Crystals that contain niobium compared by density and volume per atom

Here we compare 7 crystals that contain niobium by their density and volume per atom. The values are not measured but calculated, with PBE+SOC in the unnamed code. Unlike the other columns, the mean atomic mass was not calculated but taken from the formula.

```json
[
  {"crystal": "NbC", "structure": "rock salt", "density (g/cm³)": 7.7, "mean atomic mass (u)": 52, "volume per atom (Å³)": 11.275},
  {"crystal": "NbW", "structure": "CsCl type", "density (g/cm³)": 13.5, "mean atomic mass (u)": 138, "volume per atom (Å³)": 17.001},
  {"crystal": "TaNb", "structure": "Cmmm", "density (g/cm³)": 12.5, "mean atomic mass (u)": 137, "volume per atom (Å³)": 18.220},
  {"crystal": "NbW", "structure": "P4/mmm", "density (g/cm³)": 13.5, "mean atomic mass (u)": 138, "volume per atom (Å³)": 17.012},
  {"crystal": "NbN", "structure": "rock salt", "density (g/cm³)": 8.2, "mean atomic mass (u)": 53, "volume per atom (Å³)": 10.805},
  {"crystal": "LiNbO2", "structure": "P6_3/mmc", "density (g/cm³)": 5.6, "mean atomic mass (u)": 33, "volume per atom (Å³)": 9.722},
  {"crystal": "NbW", "structure": "P4/nmm", "density (g/cm³)": 13.5, "mean atomic mass (u)": 138, "volume per atom (Å³)": 17.000}
]
```

By and large, density and volume per atom rise together in this table, with a higher density usually meaning a larger volume per atom. Not every pair fits, however. For NbW (CsCl type) and TaNb the density is 13.5 g/cm³ and 12.5 g/cm³, and the volume per atom is 17.001 Å³ and 18.220 Å³, so the higher density here goes with the smaller volume per atom. In any crystal, density equals mean atomic mass over volume per atom. If the mass is given in u and the volume in Å³, the factor 1.6605 converts the result to g/cm³. The 3 crystals that contain tungsten have a mean volume per atom of 17.004 Å³, the others one of 12.505 Å³.